### Crystals of space group P4/mmm compared by volume per atom, minimum direct gap and density

For 6 crystals of space group P4/mmm, we calculated the volume per atom, minimum direct gap and density with PBE+U in VASP, and the results are listed in the table.

| crystal | volume per atom (Å³) | minimum direct gap (eV) | density (g/cm³) |
|---|---|---|---|
| TiSnPb2O6 | 13.35 | 2.20 | 8.4 |
| BaHf2SnO6 | 14.49 | 3.18 | 8.1 |
| ZrTiPb2O6 | 13.71 | 2.26 | 7.9 |
| Ce3HfO8 | 13.08 | 2.21 | 7.7 |
| NaLaZr2O6 | 14.15 | 3.35 | 5.2 |
| Ti2Ge3SnO9 | 12.49 | 2.03 | 5.1 |

A larger volume per atom usually goes with a larger minimum direct gap in this table. This is a tendency, and it has exceptions. TiSnPb2O6 and Ce3HfO8 run against this: TiSnPb2O6 has the larger volume per atom (13.35 Å³ against 13.08 Å³), yet its minimum direct gap is smaller (2.20 eV against 2.21 eV). The largest volume per atom in the table belongs to BaHf2SnO6, at 14.49 Å³, and the smallest to Ti2Ge3SnO9, at 12.49 Å³. Averaged over the 3 crystals that contain titanium, the volume per atom is 13.18 Å³, compared with 13.91 Å³ for the remaining ones.